## Maximum zone-centre phonon frequency without LO shift and formation energy across a set of crystals that contain antimony

I ran PET-MAD-S 1.6 calculations in UPET 0.3.1 for 11 crystals that contain antimony, and the table gives the resulting maximum zone-centre phonon frequency without LO shift and formation energy.

```
crystal     structure  max. phonon at Γ, no LO shift (cm⁻¹)  formation energy (eV/atom)
Ga2SbF           R-3m                                 135.2                     −0.5806
CsSbI4           Cmmm                                 143.2                     −0.9417
AuPd2SnSb        P3m1                                 196.2                     −0.3113
CaSbI            Fmmm                                 202.9                     −1.0186
GeSnSb4Se8         Cm                                 216.0                     −0.2097
In6SbAs2P3       P31m                                 304.4                     −0.3199
Ga5SbAs3P          Cm                                 336.2                     −0.3954
GaIn3Sb3N        Pmm2                                 346.2                      0.0642
Al3GaSb3N          Cm                                 642.6                     −0.1747
B2SbP            P3m1                                 772.9                      0.0841
AuB3Sb3            Pm                                 999.6                      0.6064
```

Crystals with a higher maximum zone-centre phonon frequency without LO shift mostly had a higher formation energy as well. This did not hold for CaSbI compared with Ga2SbF. With a higher maximum zone-centre phonon frequency without LO shift of 202.9 cm⁻¹ against 135.2 cm⁻¹, CaSbI still had a lower formation energy, −1.0186 eV/atom against −0.5806 eV/atom. The maximum zone-centre phonon frequency without LO shift ranged from 135.2 cm⁻¹ for Ga2SbF up to 999.6 cm⁻¹ for AuB3Sb3. The calculations did not establish that every crystal here can be made. Several are known only on paper.